Calculated minimum optical phonon frequency, elastic constant C44 and Poisson's ratio of crystals that contain titanium

The minimum optical phonon frequency, elastic constant C44 and Poisson's ratio shown below were not measured but calculated, with PBEsol in the unnamed code, for 9 crystals that contain titanium.

| crystal | min. optical phonon at Γ (cm⁻¹) | C44 (GPa) | Poisson's ratio |
|---|---|---|---|
| ZrTi2WSi4 (I-4m2) | 54.59 | 6 | 0.3815 |
| TiAl2W3C2 (P3m1) | 65.16 | 152 | 0.2473 |
| TiNb2GeC4 (P3m1) | 83.68 | 62 | 0.3812 |
| Hf2TiC2N (P-3m1) | 105.83 | 208 | 0.1938 |
| TiV3Al2C2 (P3m1) | 107.42 | 147 | 0.1932 |
| Ti3AlN4 (P3m1) | 117.82 | 60 | 0.3687 |
| ZrTiGe (P-62m) | 137.53 | 103 | 0.2524 |
| Zr2TiNbN4 (P4/mmm) | 156.77 | 133 | 0.2576 |
| TiAlNiRu (P4mm) | 170.87 | 90 | 0.2903 |

In most cases, the crystal with the higher Poisson's ratio of a pair is also the one whose elastic constant C44 is lower, so one property tends to fall as the other rises. Not every pair follows the trend, however. TiAl2W3C2 has a higher Poisson's ratio than TiV3Al2C2, with 0.2473 compared with 0.1932, but its elastic constant C44 of 152 GPa is higher than the 147 GPa of TiV3Al2C2. Of all the crystals listed, Hf2TiC2N has the highest elastic constant C44 (208 GPa) and ZrTi2WSi4 the lowest (6 GPa). The mean elastic constant C44 is 142 GPa for the 4 crystals that contain carbon and 78 GPa for the crystals that remain.